## Overview of point defects in crystals that contain yttrium with calculated defect formation energy and density of states near the Fermi level

We calculate the defect formation energy and density of states near the Fermi level of 12 point defects in crystals that contain yttrium with PBE, using CP2K 2026.2, and collect the values in the table below.

```json
[
  {"crystal": "YNbC2", "crystal structure": "R-3m", "defect": "Nb-on-Y antisite, cell of 28 atoms", "defect formation energy (eV)": -0.1, "DOS within 0.4 eV of the Fermi level (states/eV per atom)": 0.237},
  {"crystal": "YGa5Co", "crystal structure": "P4/mmm", "defect": "Y vacancy, cell of 27 atoms", "defect formation energy (eV)": 2.8, "DOS within 0.4 eV of the Fermi level (states/eV per atom)": 0.393},
  {"crystal": "YMgBiSb", "crystal structure": "P4/nmm", "defect": "Sb vacancy, cell of 31 atoms", "defect formation energy (eV)": 1.8, "DOS within 0.4 eV of the Fermi level (states/eV per atom)": 0.478},
  {"crystal": "YScCo4B4", "crystal structure": "P4/mmm", "defect": "Y-on-Co antisite, cell of 40 atoms", "defect formation energy (eV)": 5.3, "DOS within 0.4 eV of the Fermi level (states/eV per atom)": 0.542},
  {"crystal": "LiYAlSi2", "crystal structure": "Imm2", "defect": "Li vacancy, cell of 34 atoms", "defect formation energy (eV)": 1.6, "DOS within 0.4 eV of the Fermi level (states/eV per atom)": 0.474},
  {"crystal": "YNbSi4", "crystal structure": "Amm2", "defect": "Nb interstitial, cell of 31 atoms", "defect formation energy (eV)": 1.7, "DOS within 0.4 eV of the Fermi level (states/eV per atom)": 0.372},
  {"crystal": "YCoIrSi2", "crystal structure": "I-4m2", "defect": "H interstitial, cell of 26 atoms", "defect formation energy (eV)": 0.3, "DOS within 0.4 eV of the Fermi level (states/eV per atom)": 0.444},
  {"crystal": "YS", "crystal structure": "rock salt", "defect": "Y vacancy, cell of 31 atoms", "defect formation energy (eV)": 1.2, "DOS within 0.4 eV of the Fermi level (states/eV per atom)": 0.415},
  {"crystal": "YAlSi", "crystal structure": "Cmcm", "defect": "Si vacancy, cell of 35 atoms", "defect formation energy (eV)": 1.5, "DOS within 0.4 eV of the Fermi level (states/eV per atom)": 0.329},
  {"crystal": "YRuBi", "crystal structure": "half-Heusler", "defect": "Bi vacancy, cell of 23 atoms", "defect formation energy (eV)": 2.8, "DOS within 0.4 eV of the Fermi level (states/eV per atom)": 1.007},
  {"crystal": "KYPt2P2", "crystal structure": "Pmm2", "defect": "P vacancy (site 1 of 2), cell of 23 atoms", "defect formation energy (eV)": 2.1, "DOS within 0.4 eV of the Fermi level (states/eV per atom)": 0.453},
  {"crystal": "YPbPSe", "crystal structure": "P4/mmm", "defect": "P-on-Se antisite, cell of 32 atoms", "defect formation energy (eV)": 1.1, "DOS within 0.4 eV of the Fermi level (states/eV per atom)": 0.148}
]
```

Of all entries, the Y-on-Co antisite in YScCo4B4 reaches the highest defect formation energy (5.3 eV), while the Nb-on-Y antisite in YNbC2 shows the lowest (-0.1 eV). Ranking the crystals by density of states near the Fermi level and by defect formation energy gives broadly similar orders, with a higher density of states near the Fermi level usually meaning a higher defect formation energy. The Li vacancy in LiYAlSi2 departs from this tendency: its density of states near the Fermi level is higher than that of the Y vacancy in YGa5Co (0.474 states/eV per atom against 0.393 states/eV per atom), yet its defect formation energy is lower (1.6 eV against 2.8 eV). Each defect is neutral, and its energy is given for exchange of atoms with the pure elements.